### Crystals of space group C2 that contain phosphorus: mean nearest-neighbour distance and density

For 10 crystals of space group C2 that contain phosphorus, the mean nearest-neighbour distance and density were calculated with PET-OMat-S using UPET 0.3.1, and the results are given below. Unlike the other columns, the mean atomic mass follows directly from each formula.

| crystal | mean atomic mass (u) | mean nearest-neighbour distance (Å) | density (g/cm³) |
|---|---|---|---|
| AlGa2P3O12 | 25 | 1.59 | 3.05 |
| CsCrP2Se7 | 73 | 2.40 | 3.77 |
| Ga5As2P3 | 59 | 2.41 | 4.47 |
| AlGaIn2As2P2 | 67 | 2.47 | 4.48 |
| Zn2Ge2SbP3 | 61 | 2.40 | 4.53 |
| Cd2Sn2As3P | 90 | 2.61 | 5.19 |
| Cd2Ge2Bi2AsP | 112 | 2.57 | 6.18 |
| Nb4AsP3 | 67 | 2.56 | 6.75 |
| TaNb3P4 | 73 | 2.54 | 7.52 |
| TaNbP2 | 84 | 2.54 | 8.69 |

At 2.61 Å, the mean nearest-neighbour distance of Cd2Sn2As3P is the largest in the table. The smallest is that of AlGa2P3O12, at 1.59 Å. Crystals with a higher mean atomic mass mostly have a larger mean nearest-neighbour distance as well. CsCrP2Se7 and AlGaIn2As2P2 go against this tendency. The mean atomic mass of CsCrP2Se7 is higher (73 u against 67 u), yet its mean nearest-neighbour distance is smaller: 2.40 Å against 2.47 Å. Whether each of these crystals can be made is not shown by such calculations. Some exist only on paper.